Below are 9 sheets that contain oxygen with their layer spacing and energy above the bulk, calculated with LDA using CP2K.

```
crystal      form  layer spacing (Å)  energy above the bulk (J/m²)
ZnSn3O4  3 layers             4.6701                          0.37
MoSO     2 layers             7.7415                          0.33
Si2CO2   3 layers             6.0572                          0.24
BiClO    2 layers             7.2422                          0.38
MgH2O2   2 layers             4.4513                          0.70
AlClO    2 layers             7.6191                          0.15
LaIO     2 layers             8.9556                          0.16
CdSn3O4  2 layers             4.5481                          0.63
SnPbO2   2 layers             4.7104                          0.34
```

The layer spacing mostly goes down as the energy above the bulk goes up. BiClO and SnPbO2 are an exception. BiClO has a higher energy above the bulk than SnPbO2 (0.38 J/m² and 0.34 J/m²), but a larger layer spacing (7.2422 Å and 4.7104 Å). The range of energy above the bulk runs from 0.15 J/m² for AlClO up to 0.70 J/m² for MgH2O2.